## Calculated mean nearest-neighbour distance, lattice parameter c and lattice parameter b for crystals of space group P2/m that contain molybdenum

For 7 crystals of space group P2/m that contain molybdenum I give here the mean nearest-neighbour distance, lattice parameter c and lattice parameter b. The values come from my own calculations with revPBE, run in SIESTA.

```
crystal	mean nearest-neighbour distance (Å)	c (Å)	b (Å)
ScVMo2	2.70	5.451	4.3769
TaNbMo2	2.78	5.391	4.5182
HfWMo2N4	2.21	5.803	2.9383
NbWMo2	2.77	5.338	4.5239
TaWMo2	2.77	5.334	4.5174
NbVMo2	2.72	5.263	4.4320
TiNbMo2	2.75	5.350	4.4554
```

On the whole, the mean nearest-neighbour distance is larger where the lattice parameter b is larger. The mean nearest-neighbour distance of NbWMo2 is smaller than that of TaNbMo2 (2.77 Å against 2.78 Å), even though NbWMo2 has the larger lattice parameter b (4.5239 Å against 4.5182 Å). I find the largest mean nearest-neighbour distance for TaNbMo2 and the smallest for HfWMo2N4, at 2.78 Å and 2.21 Å respectively.